Results for point defects in crystals that contain silicon: change in volume per atom and distance to the site's neighbours

The change in volume per atom and distance to the site's neighbours in the following table are calculated values. They were obtained with HSE12s in the unnamed code for 12 point defects in crystals that contain silicon.

| crystal | crystal structure | defect | change in volume (%) | mean distance to neighbours (Å) |
|---|---|---|---|---|
| SiO2 | C2/c | Bi-doped, cell of 24 atoms | 4.567 | 2.07 |
| WSi2 | P6_222 | Sn-doped, cell of 27 atoms | 2.614 | 2.70 |
| Y5Si3 | P6_3/mcm | Sn-doped, cell of 32 atoms | 1.315 | 3.27 |
| ZrCo2Si2 | I4/mmm | Na-doped, cell of 25 atoms | 1.055 | 2.96 |
| Ta2Si | I4/mcm | Hf-doped, cell of 24 atoms | 0.875 | 3.03 |
| Nb3Si | Pm-3n | Ge-doped, cell of 32 atoms | 0.408 | 2.87 |
| CuRh2Si | Heusler | Zn-doped, cell of 32 atoms | 0.331 | 2.51 |
| RuSi | CsCl type | Cu-doped, cell of 32 atoms | 0.160 | 2.49 |
| Zr2PtIr3Si4 | P-4m2 | Hf-doped, cell of 30 atoms | −0.117 | 3.09 |
| ZrNi2Si2 | I4/mmm | Fe-doped, cell of 25 atoms | −0.140 | 2.26 |
| HfNi2Si2 | I4/mmm | W-doped, cell of 45 atoms | −1.129 | 2.92 |
| ZrSiO4 | I4_1/amd | V-doped, cell of 48 atoms | −1.663 | 2.09 |

The distance to the site's neighbours and the change in volume per atom vary here without any evident relation to each other. The largest distance to the site's neighbours in the table belongs to Sn-doped Y5Si3 and the smallest distance to the site's neighbours to Bi-doped SiO2. Compare Bi-doped SiO2 and V-doped ZrSiO4. Their distance to the site's neighbours is almost equal, at 2.07 Å and 2.09 Å, while the change in volume per atom is 4.567 % for Bi-doped SiO2 and −1.663 % for V-doped ZrSiO4.